**Values of transverse speed of sound, effective electron mass and Poisson's ratio calculated for crystals of four elements**

For 10 crystals of four elements, the transverse speed of sound, effective electron mass and Poisson's ratio given below were calculated with r2SCAN in the unnamed plane-wave code.

```
crystal      structure  transverse speed of sound (km/s)  electron mass (mₑ)  Poisson's ratio
La4Zr3HfO14       R-3m                             3.737               1.099           0.2751
ScInSi2O7           C2                             4.162               0.552           0.3137
TiMnIrGe         F-43m                             3.206               0.547           0.2883
Sn4TeSeS6          R3m                             2.341               0.393           0.2429
Mg4SiGeO8        F-43m                             5.427               0.379           0.2361
Na4MgTe2Cl2     I4/mmm                             2.211               0.374           0.2694
Hf2GeSnO8         Immm                             3.674               0.363           0.2910
Ba2ZrSnO6       P4/mmm                             3.895               0.328           0.2406
ScGaIn2O6           R3                             3.573               0.308           0.3124
BaCaSn2O6       P4/mmm                             3.890               0.222           0.2578
```

No consistent trend links the Poisson's ratio to the effective electron mass here. Among these crystals, the effective electron mass is largest for La4Zr3HfO14 (1.099 mₑ) and smallest for BaCaSn2O6 (0.222 mₑ).